This table lists the mean nearest-neighbour distance, work function and surface energy of 6 films that contain oxygen, as calculated with RPBE in SIESTA 5.4.2.

```
crystal      crystal structure    film  mean nearest-neighbour distance (Å)  work function (eV)  surface energy (J/m²)
HfWO4(100)                Cmmm  10.2 Å                                1.988                4.50                  0.806
PtOsO4(010)               Cmmm  12.9 Å                                1.984                6.04                  0.723
Ti2O3(0001)               R-3c   9.3 Å                                1.957                2.44                  1.385
CuO(101)              P4_2/mmc   5.1 Å                                1.893                5.51                  0.536
VMnO4(100)                Cmmm   9.4 Å                                1.862                6.26                  0.546
VO2(001)              P4_2/mnm   7.1 Å                                1.843                4.78                  1.110
```

With 6.26 eV, VMnO4(100) has the largest work function listed, while Ti2O3(0001) has the smallest at 2.44 eV. Where the surface energy is higher, the work function tends to be smaller. PtOsO4(010) and CuO(101) go against this tendency. The surface energy of PtOsO4(010) is higher (0.723 J/m² against 0.536 J/m²), but its work function is larger (6.04 eV against 5.51 eV).